## Table of Poisson's ratio, Debye temperature and density, crystals of space group Cm

This table holds calculated Poisson's ratio, Debye temperature and density for 15 crystals of space group Cm. The method was Stillinger-Weber, and the program was LAMMPS.

| crystal | Poisson's ratio | elastic Debye temperature (K) | density (g/cm³) |
|---|---|---|---|
| ZnCd2HgS4 | 0.288 | 282.6 | 5.449 |
| Zn2CdHgTe4 | 0.328 | 181.7 | 6.399 |
| Zn3Cd2Te3Se2 | 0.305 | 232.1 | 5.696 |
| ZnCd2Hg3Te6 | 0.328 | 163.4 | 6.983 |
| Zn4Cd2Te2SeS3 | 0.307 | 284.9 | 5.145 |
| ZnHg3Se2S2 | 0.335 | 204.7 | 7.315 |
| Cd4HgTe2Se3 | 0.291 | 206.2 | 6.293 |
| Zn5CdTe3Se3 | 0.308 | 256.2 | 5.556 |
| ZnCdHg4Se6 | 0.320 | 192.4 | 7.422 |
| ZnHgSe2 | 0.330 | 204.1 | 6.953 |
| Zn3CdTeSe2S | 0.299 | 281.5 | 5.269 |
| ZnCd2HgSe4 | 0.290 | 233.6 | 6.321 |
| Hg5Se2S3 | 0.341 | 186.4 | 7.944 |
| Zn3CdTeSeS2 | 0.305 | 300.1 | 5.022 |
| Cd4TeSe2S | 0.263 | 247.6 | 5.611 |

A higher Poisson's ratio usually goes with a higher density in this table. The trend fails for Zn4Cd2Te2SeS3 against ZnCd2HgSe4. Poisson's ratio: 0.307 and 0.290. Density: 5.145 g/cm³ and 6.321 g/cm³. The density of Zn4Cd2Te2SeS3 is lower despite the higher Poisson's ratio. Group 1: the 12 crystals that contain cadmium, mean Poisson's ratio 0.303. Group 2: all others, mean Poisson's ratio 0.335.